Listed here are 9 crystals of space group P-6m2, each with its Poisson's ratio, elastic constant C44 and lattice parameter a as calculated in the unnamed plane-wave code at the rVV10 level.

```
crystal	Poisson's ratio	C44 (GPa)	a (Å)
GaTlSeS	0.30	7	3.9265
GaInSeS	0.28	8	3.8766
TaWTe4	0.24	14	3.6656
W3MoTe8	0.22	17	3.5969
WMoSe4	0.24	14	3.3540
W3MoSe8	0.23	14	3.3527
NbMoS4	0.28	9	3.2950
TaMoS4	0.28	9	3.2915
NbWMo2S8	0.26	11	3.2540
```

- W3MoTe8 shows the highest elastic constant C44 in this set, 17 GPa, and GaTlSeS the lowest, 7 GPa.
- Sorting the table by Poisson's ratio shows the elastic constant C44 mostly falling, so crystals with a higher Poisson's ratio usually have a lower elastic constant C44.
- If we separate out the 5 crystals that contain sulfur, their mean elastic constant C44 is 9 GPa, against 15 GPa for the remainder of the table.